## Calculated ionisation energy, band gap and mean nearest-neighbour distance for films that contain cadmium

Here are 8 films that contain cadmium, each with its ionisation energy, band gap and mean nearest-neighbour distance as calculated by PBE. The calculations were run in VASP 6.6.1.

```
crystal          crystal structure    film  ionisation energy (eV)  band gap (eV)  mean nearest-neighbour distance (Å)
LiCdAs(110)           half-Heusler   6.7 Å                    4.32          0.545                               2.6889
Cd2SeS(11-20)                 R-3m   7.9 Å                    5.19          0.263                               2.5951
Cd5TeSe4(100)                I-4m2   8.9 Å                    5.50          1.181                               2.6561
ZnCd2SeS2(010)                Imm2   6.2 Å                    5.66          1.534                               2.4625
MgCd2Se3(10-10)             P6_3mc   7.5 Å                    5.83          1.615                               2.5793
HfCdO3(001)                   C2/m  21.2 Å                    6.15          2.501                               2.0696
Zn2CdS3(100)                Cmc2_1  17.8 Å                    6.18          1.974                               2.3646
Mg4CdSe5(11-20)                R3m   4.3 Å                    6.25          2.761                               2.5223
```

The band gap ranges from 0.263 eV for Cd2SeS(11-20) up to 2.761 eV for Mg4CdSe5(11-20). As a rule of thumb, the band gap follows the ionisation energy here. A crystal whose ionisation energy is higher mostly has a band gap that is larger. One exception is Cd2SeS(11-20). Its ionisation energy of 5.19 eV is higher than the 4.32 eV of LiCdAs(110), but its band gap, at 0.263 eV, is smaller than that of LiCdAs(110), at 0.545 eV.